Density of states near the Fermi level and volume per atom of crystals of two elements

We look at the density of states near the Fermi level and volume per atom of 11 crystals of two elements. The numbers are calculated, not measured. The method is LDA, and the program is SIESTA. The column for mean atomic mass comes from the chemical formula alone.

```
crystal,structure,mean atomic mass (u),DOS within 0.2 eV of the Fermi level (states/eV per atom),volume per atom (Å³)
Ir2Ru,Amm2,161.84,0.98,13.618
YCu,CsCl type,76.23,0.57,19.058
V3S2,R32,43.39,1.11,13.586
WMo2,Fmmm,125.25,0.57,15.274
CuW,P4/mmm,123.69,0.73,13.228
W3Mo2,Fmmm,148.68,0.54,15.349
WGe2,I4/mmm,109.70,0.29,14.787
Ge3C2,Imm2,48.38,0.14,13.750
SrN2,I4/mmm,38.54,0.48,14.302
YZn,rock salt,77.14,1.11,23.961
NiCu2,I4/mmm,61.93,0.64,10.502
```

The mean atomic mass and the volume per atom show no clear relation in this table. YZn has the largest volume per atom here, 23.961 Å³. NiCu2 has the smallest, 10.502 Å³.